Here we look at 18 crystals of space group C2/m. Their densities, as listed below, are results of calculations with PBE, performed in the unnamed plane-wave code. We should point out that the mean atomic mass is simply obtained from the formula and was not calculated.

```json
[
  {"crystal": "Bi", "mean atomic mass (u)": 209.0, "density (g/cm³)": 11.0},
  {"crystal": "Ta9Al", "mean atomic mass (u)": 165.6, "density (g/cm³)": 15.2},
  {"crystal": "Hf3SnTe8", "mean atomic mass (u)": 139.6, "density (g/cm³)": 6.6},
  {"crystal": "Sb", "mean atomic mass (u)": 121.8, "density (g/cm³)": 6.8},
  {"crystal": "Hf3C2", "mean atomic mass (u)": 111.9, "density (g/cm³)": 12.4},
  {"crystal": "Nb", "mean atomic mass (u)": 92.9, "density (g/cm³)": 8.5},
  {"crystal": "Cd3Hg2O5", "mean atomic mass (u)": 81.8, "density (g/cm³)": 8.3},
  {"crystal": "Br", "mean atomic mass (u)": 79.9, "density (g/cm³)": 2.9},
  {"crystal": "Hf2B2O", "mean atomic mass (u)": 78.9, "density (g/cm³)": 10.4},
  {"crystal": "FeCo3Ge4", "mean atomic mass (u)": 65.4, "density (g/cm³)": 8.0},
  {"crystal": "Y2GeS4", "mean atomic mass (u)": 54.1, "density (g/cm³)": 3.6},
  {"crystal": "Ca", "mean atomic mass (u)": 40.1, "density (g/cm³)": 1.6},
  {"crystal": "TaAl2O5", "mean atomic mass (u)": 39.4, "density (g/cm³)": 5.8},
  {"crystal": "Ti2C5", "mean atomic mass (u)": 22.3, "density (g/cm³)": 3.7},
  {"crystal": "Al2O5", "mean atomic mass (u)": 19.1, "density (g/cm³)": 2.5},
  {"crystal": "MgAlC2N2", "mean atomic mass (u)": 17.2, "density (g/cm³)": 2.7},
  {"crystal": "O", "mean atomic mass (u)": 16.0, "density (g/cm³)": 2.1},
  {"crystal": "Li", "mean atomic mass (u)": 6.9, "density (g/cm³)": 0.6}
]
```

When we compare density and mean atomic mass, we find that the two tend to rise together: a higher density mostly goes with a higher mean atomic mass. Not every crystal fits this picture. For Hf2B2O the density is 10.4 g/cm³, which is higher than the 6.6 g/cm³ of Hf3SnTe8, but for Hf3SnTe8 the mean atomic mass is 139.6 u, and that of Hf2B2O, 78.9 u, is lower. Hf3SnTe8 is less dense than Hf2B2O even though its atoms are heavier. The reason is that they take up more room, with a volume per atom of 35.0 Å³ against 12.6 Å³. Density is the mean atomic mass divided by the volume per atom, so the larger volume more than offsets the heavier atoms. The density ranges from 0.6 g/cm³ for Li to 15.2 g/cm³ for Ta9Al.